Fermi velocity, formation energy and maximum zone-centre phonon frequency without LO shift, crystals of two elements

The table lists Fermi velocity, formation energy and maximum zone-centre phonon frequency without LO shift for 10 crystals of two elements, calculated with LDA in CP2K.

| crystal | mean Fermi velocity (×10⁵ m/s) | formation energy (eV/atom) | max. phonon at Γ, no LO shift (cm⁻¹) |
|---|---|---|---|
| ZrH (P4_2/mmc) | 3.764 | -0.60 | 1374.2 |
| NiSi (Pmmn) | 5.959 | -0.48 | 430.3 |
| VN (rock salt) | 4.630 | -1.48 | 407.1 |
| LaN2 (fluorite) | 3.339 | 0.15 | 298.0 |
| ZrSe (NiAs type) | 4.319 | -1.46 | 234.0 |
| ZrZn3 (Cu3Au type) | 4.371 | -0.28 | 230.6 |
| ZrTe2 (CdI2 type) | 5.267 | -0.95 | 223.0 |
| HgS (rock salt) | 6.239 | -0.18 | 155.5 |
| GeSn (I-4m2) | 12.857 | 0.19 | 152.9 |
| ZnTe (rock salt) | 6.826 | -0.17 | 85.0 |

- Crystals with a higher maximum zone-centre phonon frequency without LO shift mostly have a lower Fermi velocity, with some exceptions.
- One exception: the maximum zone-centre phonon frequency without LO shift of NiSi is higher than that of ZrSe, 430.3 cm⁻¹ against 234.0 cm⁻¹, yet its Fermi velocity, 5.959 ×10⁵ m/s, is higher than 4.319 ×10⁵ m/s.
- For HgS and GeSn, maximum zone-centre phonon frequency without LO shift nearly matches (155.5 cm⁻¹ vs 152.9 cm⁻¹), but Fermi velocity does not (6.239 ×10⁵ m/s vs 12.857 ×10⁵ m/s).